**Computed band gap and volume per atom for a set of crystals of space group Ima2 that contain selenium**

The 14 crystals of space group Ima2 that contain selenium below are listed with their band gap and volume per atom, computed by PBEsol in VASP. The mean atomic mass is fixed by the formula and does not depend on the calculations.

| crystal | mean atomic mass (u) | band gap (eV) | volume per atom (Å³) |
|---|---|---|---|
| Zn2SeS | 60.45 | 1.49 | 20.789 |
| NbAg3Se4 | 91.55 | 0.00 | 25.299 |
| In2TeSe | 109.05 | 0.00 | 28.623 |
| ZnBeTeSe | 70.24 | 1.48 | 22.215 |
| Cd2TeSe | 107.85 | 0.27 | 31.156 |
| Sn2SeS3 | 68.76 | 0.67 | 23.942 |
| GaInTeSe | 97.78 | 0.00 | 26.610 |
| Ga2TeSe | 86.50 | 0.00 | 24.325 |
| Al2TeSe | 65.13 | 0.00 | 24.233 |
| GaBSeO2 | 38.30 | 0.85 | 14.347 |
| TeSeO4 | 45.09 | 2.73 | 15.348 |
| MgZn2HgSe2S2 | 72.21 | 0.94 | 23.138 |
| Se2C | 56.65 | 1.09 | 23.568 |
| CdHgSeS | 106.01 | 0.00 | 26.850 |

The table shows a broad inverse relation between volume per atom and band gap: a larger volume per atom usually accompanies a smaller band gap. The trend does not hold for Cd2TeSe relative to NbAg3Se4: volume per atom 31.156 Å³ against 25.299 Å³, band gap 0.27 eV against 0.00 eV. The crystal with the larger volume per atom thus has the larger band gap. ZnBeTeSe and GaBSeO2 also depart from the tendency. ZnBeTeSe has the larger volume per atom (22.215 Å³ against 14.347 Å³), but its band gap, 1.48 eV, is larger than that of GaBSeO2, 0.85 eV. The 3 crystals that contain zinc have a mean band gap of 1.30 eV, the remaining ones 0.51 eV.

Compared with measurement, band gaps from PBEsol are usually too small.